For 6 crystals of space group P-6m2 I calculated the band gaps with PBE+D4, using VASP, and the following table sets out the results. Before these calculations, the structures had been relaxed with another method, namely PBE+D3(BJ). The mean atomic mass is taken from the formula, so it is not a calculated result like the rest of the table.

```
crystal  mean atomic mass (u)  band gap (eV)
AlBP2                    24.9           0.00
InS                      73.4           0.77
AlBN2                    16.5           2.00
GaS                      50.9           1.54
AlBAs2                   46.9           0.00
GaSe                     74.3           0.76
```

Knowing the band gap of a crystal in this table tells us little about its mean atomic mass.